### The change in volume per atom and distance to the site's neighbours of point defects in crystals that contain zinc

In the table below are the change in volume per atom and distance to the site's neighbours of 10 point defects in crystals that contain zinc. These values were not taken from elsewhere but calculated by us with LDA in VASP 6.6.1.

| crystal | crystal structure | defect | change in volume (%) | mean distance to neighbours (Å) |
|---|---|---|---|---|
| MgZn5O6 | R3 | Al-doped, cell of 48 atoms | 0.1 | 1.788 |
| MgZn2O3 | P3m1 | 25% Ni | −1.6 | 1.921 |
| Mg2ZnO3 | P-3m1 | Sb-doped, +1.2% biaxial strain in the (0001) plane, cell of 24 atoms | 4.3 | 2.258 |
| ZnCd3S4 | P-43m | Cu-doped, cell of 32 atoms | −2.4 | 2.261 |
| Zn2SeS | P3m1 | 25% P | 0.0 | 2.337 |
| Zn5CdTe3S3 | P3m1 | Bi-doped, cell of 36 atoms | −0.1 | 2.613 |
| ZnHgS2 | P3m1 | 12.5% Sb | 3.7 | 2.618 |
| Mg6ZnCdSe8 | Cmmm | Cu-doped, cell of 32 atoms | −0.7 | 2.628 |
| HgZnTe2 | R3m | In-doped, cell of 28 atoms | 2.4 | 2.834 |
| ZnCd5Te6 | P3m1 | 20% Sb | −0.4 | 3.059 |

The change in volume per atom ranges from −2.4 % for Cu-doped ZnCd3S4 up to 4.3 % for Sb-doped Mg2ZnO3. We see no clear relation between the change in volume per atom and the distance to the site's neighbours in this table.